### Properties of point defects in crystals that contain oxygen: distance to the site's neighbours and change in volume per atom

For 12 point defects in crystals that contain oxygen, the distance to the site's neighbours and change in volume per atom were calculated with SevenNet-l3i5, using SevenNet 0.13.0, and are collected in the table.

| crystal | crystal structure | defect | mean distance to neighbours (Å) | change in volume (%) |
|---|---|---|---|---|
| AlInCu2O4 | C2/m | 25% Cl | 2.70 | 24.67 |
| Ge2N2O | Cmc2_1 | Cl-doped, cell of 30 atoms | 2.35 | 3.93 |
| ZnCO3 | R-3c | Na-doped, cell of 40 atoms | 2.33 | 2.21 |
| ScVO4 | I4_1/a | 10% Pb | 2.06 | 1.74 |
| ScZnInO4 | R3m | F-doped, cell of 28 atoms | 2.30 | 1.74 |
| KScO2 | R-3m | 14.3% Hf | 2.12 | 1.70 |
| Ir3RuO8 | Cmmm | 6.25% F | 2.10 | 0.53 |
| SrTiO3 | cubic perovskite | Cr-doped, cell of 40 atoms | 1.95 | -0.67 |
| HfSn3O8 | Pmmm | Ga-doped, cell of 24 atoms | 2.04 | -1.43 |
| ZrO2 | P2_1/c | 12.5% Ru | 2.14 | -1.49 |
| WO3 | P4/nmm | Se-doped, cell of 32 atoms | 1.80 | -3.77 |
| GdO | zinc blende | Zr-doped, cell of 32 atoms | 2.08 | -4.72 |

At the top of the range in change in volume per atom stands AlInCu2O4 with 25% Cl with 24.67 %. At the bottom stands Zr-doped GdO with -4.72 %. Crystals with a larger change in volume per atom mostly have a larger distance to the site's neighbours as well. Not all crystals follow this pattern. For ScVO4 with 10% Pb, the change in volume per atom is 1.74 % and thus larger than the -1.49 % of ZrO2 with 12.5% Ru, while the distance to the site's neighbours of ScVO4 with 10% Pb (2.06 Å) is smaller than that of ZrO2 with 12.5% Ru (2.14 Å). Another exception is found for Cr-doped SrTiO3 and Zr-doped GdO. Although Cr-doped SrTiO3 has the larger change in volume per atom (-0.67 % against -4.72 %), its distance to the site's neighbours of 1.95 Å is smaller than that of Zr-doped GdO (2.08 Å).